Results for oxygen vacancies: gap between filled and empty levels and defect formation energy

Runs with PBEsol in VASP 6.6.1 give the gap between filled and empty levels and defect formation energy of 11 oxygen vacancies shown below.

```
crystal	crystal structure	defect	gap between filled and empty levels (eV)	defect formation energy (eV)
Ta2O5	C2/c	O vacancy (site 1 of 3), cell of 27 atoms	0.95	2.53
CaSbAsO6	P312	O vacancy, cell of 26 atoms	2.02	3.55
SrTiGeO5	P2_1/c	O vacancy (site 3 of 5), cell of 31 atoms	2.20	3.58
Ta2Cd2O7	Fd-3m	O vacancy (4-fold site), cell of 43 atoms	0.91	3.72
Mg3Zn5O8	P3m1	O vacancy (site 7 of 8), cell of 47 atoms	1.47	3.81
Sc2Ga2SiO8	C2/m	O vacancy (next to 3 Ga and 1 Sc), cell of 38 atoms	2.55	4.91
ZrHf2TiO8	Pm	O vacancy (next to 2 Hf and 1 Ti), cell of 23 atoms	0.46	5.33
TaNbAl2N4O2	P1	O vacancy (next to 1 Al and 1 Ta), cell of 29 atoms	1.63	5.95
SiO2	C2/c	O vacancy (site 3 of 5), cell of 23 atoms	4.70	6.07
ScInO3	P6_3/mmc	O vacancy (3-fold site), cell of 29 atoms	0.14	6.37
NaLiY2O4	P2_1	O vacancy (site 1 of 4), cell of 31 atoms	1.34	6.56
```

Sorted by defect formation energy, the crystals show no clear pattern in gap between filled and empty levels. The defect formation energy is highest for the O vacancy in NaLiY2O4, at 6.56 eV, and lowest for the O vacancy in Ta2O5, at 2.53 eV.

The defect energies use the pure elements as the source and sink of atoms. The defects themselves are neutral.